# Calculated maximum zone-centre phonon frequency without LO shift and mean nearest-neighbour distance of crystals that contain osmium

For 16 crystals that contain osmium, the maximum zone-centre phonon frequency without LO shift and mean nearest-neighbour distance were calculated with MACE-MPA-0 using MACE 0.3.16, and the values are given below. Unlike the other columns, the mean atomic mass follows directly from the formula.

```
crystal     structure  max. phonon at Γ, no LO shift (cm⁻¹)  mean atomic mass (u)  mean nearest-neighbour distance (Å)
Zr2Co3Os         R-3m                                   269                 91.58                                 2.64
Li2FeOsN6         R-3                                   695                 34.40                                 1.92
Zr2CuOs        P4/mmm                                   209                109.06                                 2.84
SrMnOsO4         I4mm                                   814                 56.68                                 2.02
SrCdOsO4         I4mm                                   768                 64.89                                 2.10
Li2VOsO6           R3                                   585                 35.10                                 1.93
Sr2HgOsO6       Fm-3m                                   770                 66.21                                 2.17
SrMgOsO4         I4mm                                   829                 52.31                                 2.00
PtOsO4           Cmmm                                   583                 74.88                                 1.98
Li2TaOsSe6         R3                                   309                 85.89                                 2.51
LiOsPb2O6       Fm-3m                                   726                 70.76                                 2.11
PdRuOs4          Cmme                                   185                161.40                                 2.66
GaOs2P           P2_1                                   366                120.29                                 2.30
MgOsO3            R-3                                   633                 52.51                                 2.00
CaOsSe3        I4/mcm                                   235                 93.44                                 2.62
Sr2CdOsO6       Fm-3m                                   799                 57.39                                 2.16
```

The lowest maximum zone-centre phonon frequency without LO shift was calculated for PdRuOs4 and the highest for SrMgOsO4, with values of 185 cm⁻¹ and 829 cm⁻¹ respectively. Crystals with a higher maximum zone-centre phonon frequency without LO shift tend to have a lower mean atomic mass. An exception is found in Sr2HgOsO6 and Li2VOsO6: the maximum zone-centre phonon frequency without LO shift of Sr2HgOsO6 is higher (770 cm⁻¹ against 585 cm⁻¹), yet its mean atomic mass is higher (66.21 u against 35.10 u). The 9 crystals that contain oxygen have a mean maximum zone-centre phonon frequency without LO shift of 723 cm⁻¹. For the others, the mean is 324 cm⁻¹.